**Point defects in crystals that contain tellurium: calculated maximum gap near the Fermi level, distance to the site's neighbours and substitution energy**

The table below lists the maximum gap near the Fermi level, distance to the site's neighbours and substitution energy of 10 point defects in crystals that contain tellurium. All values were calculated with PBE in VASP 6.6.1.

| crystal | crystal structure | defect | max. gap near the Fermi level (eV) | mean distance to neighbours (Å) | substitution energy (eV) |
|---|---|---|---|---|---|
| Pb6Te5Se | C2/m | As-doped, cell of 24 atoms | 0.6 | 3.054 | 1.27 |
| Al2CdTe4 | I-4 | Pb-doped, cell of 35 atoms | 1.0 | 3.035 | 1.24 |
| BiSb3Te6 | – | Cl-doped, sheet, cell of 20 atoms | 0.5 | 2.944 | -0.24 |
| Sb2Te2S | – | Si-doped, sheet, cell of 30 atoms | 0.4 | 2.808 | 1.04 |
| Zn6TeS5 | P3m1 | Sb-doped, cell of 36 atoms | 0.3 | 2.797 | 2.99 |
| ZnTe | zinc blende | Au-doped, cell of 32 atoms | 0.9 | 2.727 | 1.28 |
| Cd2TeSe | P-4m2 | As-doped, cell of 32 atoms | 0.3 | 2.628 | 1.78 |
| Ga7Te10 | R32 | Si-doped, cell of 34 atoms | 0.8 | 2.595 | 1.54 |
| NaTeHO4 | P2_1/c | Hg-doped, cell of 28 atoms | 1.5 | 2.463 | 3.57 |
| Be4TeO7 | F-43m | Sb-doped, cell of 48 atoms | 1.5 | 2.053 | 8.17 |

The table suggests an inverse connection between substitution energy and distance to the site's neighbours. Crystals with a higher substitution energy usually show a smaller distance to the site's neighbours. The tendency does not hold for every pair. Compare As-doped Pb6Te5Se and Cl-doped BiSb3Te6: As-doped Pb6Te5Se has the higher substitution energy (1.27 eV against -0.24 eV), while its distance to the site's neighbours is larger (3.054 Å against 2.944 Å). A further exception concerns Sb-doped Zn6TeS5 and Si-doped Ga7Te10: Sb-doped Zn6TeS5 has the higher substitution energy (2.99 eV against 1.54 eV), yet its distance to the site's neighbours is larger than that of Si-doped Ga7Te10 (2.797 Å against 2.595 Å). Among these crystals, the substitution energy is highest for Sb-doped Be4TeO7 and lowest for Cl-doped BiSb3Te6, with values of 8.17 eV and -0.24 eV respectively.

The defect energies below are for neutral defects, with atoms exchanged with the pure elements.